The table lists density and volume per atom for 8 crystals that contain boron. All values were obtained from PBEsol calculations in VASP 6.6.1.

| crystal | structure | density (g/cm³) | volume per atom (Å³) |
|---|---|---|---|
| Co2W2BAs | Pmn2_1 | 13.60 | 11.626 |
| TaW2B6 | P6/mmm | 12.83 | 8.821 |
| Hf2TaNbB8 | Pmmm | 10.58 | 9.380 |
| Fe2CoPdB2 | Pma2 | 8.80 | 9.398 |
| B3Bi3N8 | P-6 | 7.95 | 11.511 |
| BAs | rock salt | 5.94 | 11.975 |
| AlB2SbN2 | Cm | 3.68 | 14.906 |
| ScAl3B2N6 | P1 | 3.50 | 9.162 |

We see no systematic dependence of volume per atom on density here. Dividing the mean atomic mass (in u) by the volume per atom (in Å³) and multiplying by 1.6605 yields the density in g/cm³. The largest volume per atom in the table belongs to AlB2SbN2 (14.906 Å³), the smallest to TaW2B6 (8.821 Å³).